VASP calculations at the PBEsol level supplied the density, formation energy and volume per atom of the 8 crystals of space group Pmm2 that contain hydrogen collected here. The mean atomic mass column is read off the formula, not computed in the runs.

| crystal | mean atomic mass (u) | density (g/cm³) | formation energy (eV/atom) | volume per atom (Å³) |
|---|---|---|---|---|
| V2GeSnH2 | 49 | 7.2 | -0.137 | 11.3 |
| V2SiSnH2 | 42 | 6.3 | -0.149 | 11.0 |
| YGaH2Se2 | 53 | 5.7 | -0.546 | 15.4 |
| ScGaTe2H2 | 62 | 5.8 | -0.367 | 17.6 |
| YGaTe2H2 | 69 | 6.0 | -0.411 | 19.0 |
| Cs2Pb2H3Br3 | 92 | 4.5 | -0.647 | 33.8 |
| LaGaTe2H2 | 78 | 6.3 | -0.383 | 20.4 |
| ScInTe2H2 | 69 | 6.1 | -0.372 | 18.8 |

A higher formation energy generally goes with a higher density here, although individual crystals may not follow it. One pair that goes against it is ScGaTe2H2 and LaGaTe2H2. Although ScGaTe2H2 has the higher formation energy, -0.367 eV/atom compared with -0.383 eV/atom, its density of 5.8 g/cm³ is lower than the 6.3 g/cm³ of LaGaTe2H2. Replacing one element, step by step, by the one below it in the same group raises the density throughout: ScGaTe2H2 5.8 g/cm³, YGaTe2H2 6.0 g/cm³, LaGaTe2H2 6.3 g/cm³. Of all the crystals listed, V2GeSnH2 has the highest density (7.2 g/cm³) and Cs2Pb2H3Br3 the lowest density (4.5 g/cm³).